This table covers 14 point defects in crystals that contain oxygen. It gives their change in volume per atom and maximum gap near the Fermi level, calculated with optB88-vdW. The program was SIESTA.

| crystal | crystal structure | defect | change in volume (%) | max. gap near the Fermi level (eV) |
|---|---|---|---|---|
| SnPbO2 | Imma | 12.5% Al | −3.084 | 0.9 |
| Ba2LiInO4 | P4/mmm | 12.5% La | −0.445 | 1.4 |
| ZnO | rock salt | 6.25% N | −0.092 | 0.9 |
| HfO2 | P2_1/c | 12.5% N | 1.779 | 2.8 |
| LaRhO3 | Pnma | 25% Sr | −0.704 | 0.5 |
| SiO2 | C2/c | Ge-doped, cell of 24 atoms | 1.885 | 4.8 |
| BaSrTi2O6 | Amm2 | 8.33% P | 8.291 | 0.4 |
| Zr3SiO8 | Cmmm | Nb-doped, cell of 24 atoms | −0.849 | 1.5 |
| MgZn2O3 | R3 | 16.7% Cl | 13.734 | 1.6 |
| NaBiO3 | R-3 | Hg-doped, cell of 30 atoms | 0.909 | 0.2 |
| Mg7ZnO8 | P2/m | 14.3% Li | −0.908 | 3.9 |
| TlSbO2 | P4mm | 12.5% Zn, −2.25% biaxial strain in the (001) plane | −1.953 | 1.1 |
| SrCu2O2 | I4_1/amd | 25% Cd | 14.473 | 0.5 |
| ZnCdO2 | P3m1 | La-doped, cell of 36 atoms | 2.342 | 0.3 |

The maximum gap near the Fermi level is largest for Ge-doped SiO2, 4.8 eV, and smallest for Hg-doped NaBiO3, 0.2 eV. There is no clear link between the change in volume per atom and the maximum gap near the Fermi level in these data.